Table of formation energy and Poisson's ratio for crystals of four elements

The table lists 8 crystals of four elements. For each, it gives the formation energy and Poisson's ratio. The values were calculated with MACE-MPA-0 in MACE 0.3.16.

| crystal | formation energy (eV/atom) | Poisson's ratio |
|---|---|---|
| Sr2HfSnO6 (C2/m) | −2.98 | 0.2712 |
| Zr3HfTi2N6 (Amm2) | −1.72 | 0.2917 |
| Na2BiSbO6 (R3) | −1.56 | 0.2943 |
| CaLaPO (R-3m) | −2.14 | 0.2966 |
| BaSrBi4O12 (P2/m) | −1.53 | 0.3173 |
| In4SbAs2P (Pmm2) | −0.20 | 0.3254 |
| AlNiCuAg (P4mm) | −0.19 | 0.3425 |
| Ga3Fe3N4Cl4 (Imm2) | −0.26 | 0.3786 |

Ga3Fe3N4Cl4 had the highest Poisson's ratio in the table, 0.3786. Sr2HfSnO6 had the lowest, 0.2712. Formation energy and Poisson's ratio tended to rise together. A higher formation energy usually came with a higher Poisson's ratio. Compare Zr3HfTi2N6 with CaLaPO. The formation energy of Zr3HfTi2N6 was −1.72 eV/atom, that of CaLaPO was −2.14 eV/atom. The Poisson's ratio came to 0.2917 and 0.2966. So the Poisson's ratio of Zr3HfTi2N6 was lower, against the tendency. The 4 crystals that contain oxygen had a mean Poisson's ratio of 0.2949. The others averaged 0.3346.